Films with (100) faces that contain phosphorus: mean nearest-neighbour distance, density of states near the Fermi level, band gap and surface energy

We report here the mean nearest-neighbour distance, density of states near the Fermi level, band gap and surface energy of 9 films with (100) faces that contain phosphorus, as calculated at the PBEsol level in VASP 6.6.1.

```
crystal,crystal structure,film,mean nearest-neighbour distance (Å),DOS within 0.2 eV of the Fermi level (states/eV per atom),band gap (eV),surface energy (J/m²)
Nb2AsP(100),Imm2,5.0 Å,2.47,0.80,0.0,2.7
ZrNiP2(100),P4/nmm,5.4 Å,2.36,0.66,0.0,1.8
CoP(100),Pnma,10.0 Å,2.18,0.58,0.0,2.3
WP(100),I4_1md,8.0 Å,2.39,0.51,0.0,2.6
BaNi2AsP(100),I4mm,4.0 Å,2.35,0.48,0.0,0.8
KNi2Sb2P2(100),Immm,15.7 Å,2.43,0.47,0.0,0.9
CrP2(100),C2/m,10.6 Å,2.29,0.45,0.0,1.7
WP2(100),C2/m,11.1 Å,2.40,0.44,0.0,1.8
SrSnP(100),P4/nmm,4.3 Å,2.59,0.35,0.0,0.7
```

Broadly speaking, the surface energy follows the density of states near the Fermi level: where one is higher, the other is usually higher. The comparison of BaNi2AsP(100) with WP2(100) runs counter to this trend. Although BaNi2AsP(100) has the higher density of states near the Fermi level of the two (0.48 states/eV per atom against 0.44 states/eV per atom), its surface energy is lower (0.8 J/m² against 1.8 J/m²). Of the crystals considered, Nb2AsP(100) has the highest surface energy, at 2.7 J/m², whereas SrSnP(100), at 0.7 J/m², has the lowest.